### Calculated formation energy, density and band gap of crystals of space group I4/m

For 15 crystals of space group I4/m, the formation energy, density and band gap were calculated with PBEsol in VASP 6.6.1. The results follow.

<table>
<tr><th>crystal</th><th>formation energy (eV/atom)</th><th>density (g/cm³)</th><th>band gap (eV)</th></tr>
<tr><td>Li4SnH4</td><td>-0.2092</td><td>2.7</td><td>0.0</td></tr>
<tr><td>Ca2ScAsO6</td><td>-2.7426</td><td>4.4</td><td>3.3</td></tr>
<tr><td>Mg2ZrHfO6</td><td>-2.9201</td><td>5.6</td><td>2.0</td></tr>
<tr><td>Ca2ZrHfO6</td><td>-3.4062</td><td>5.7</td><td>3.9</td></tr>
<tr><td>Ca2ZnWO6</td><td>-2.5193</td><td>6.0</td><td>3.0</td></tr>
<tr><td>Sr2ZrHfO6</td><td>-3.4556</td><td>6.6</td><td>3.9</td></tr>
<tr><td>ZnIn2GeO6</td><td>-1.4207</td><td>7.0</td><td>0.3</td></tr>
<tr><td>Sr2TaGaO6</td><td>-2.8869</td><td>7.1</td><td>4.1</td></tr>
<tr><td>Ba2ZrHfO6</td><td>-3.4436</td><td>7.3</td><td>3.3</td></tr>
<tr><td>Ba2ZrPbO6</td><td>-2.6332</td><td>7.4</td><td>2.2</td></tr>
<tr><td>ScCd4</td><td>-0.1257</td><td>7.9</td><td>0.0</td></tr>
<tr><td>Lu2AlBiO6</td><td>-2.4666</td><td>9.0</td><td>1.3</td></tr>
<tr><td>HfSnPb2O6</td><td>-2.0893</td><td>9.9</td><td>2.3</td></tr>
<tr><td>Hf5S4</td><td>-1.2392</td><td>9.9</td><td>0.0</td></tr>
<tr><td>Hf5Te4</td><td>-0.7083</td><td>11.1</td><td>0.0</td></tr>
</table>

Crystals with a higher formation energy tend to have a smaller band gap. The trend does not hold for Ca2ZnWO6 against Mg2ZrHfO6. Although Ca2ZnWO6 has a higher formation energy, -2.5193 eV/atom compared with -2.9201 eV/atom, its band gap of 3.0 eV is larger than the 2.0 eV of Mg2ZrHfO6. Another case concerns Sr2TaGaO6 and Ba2ZrHfO6. The formation energy is higher for Sr2TaGaO6 (-2.8869 eV/atom versus -3.4436 eV/atom), and yet the band gap of Sr2TaGaO6 (4.1 eV) is larger than that of Ba2ZrHfO6 (3.3 eV). With almost equal formation energies, -2.9201 eV/atom for Mg2ZrHfO6 and -2.8869 eV/atom for Sr2TaGaO6, the two crystals still differ markedly in band gap: 2.0 eV against 4.1 eV.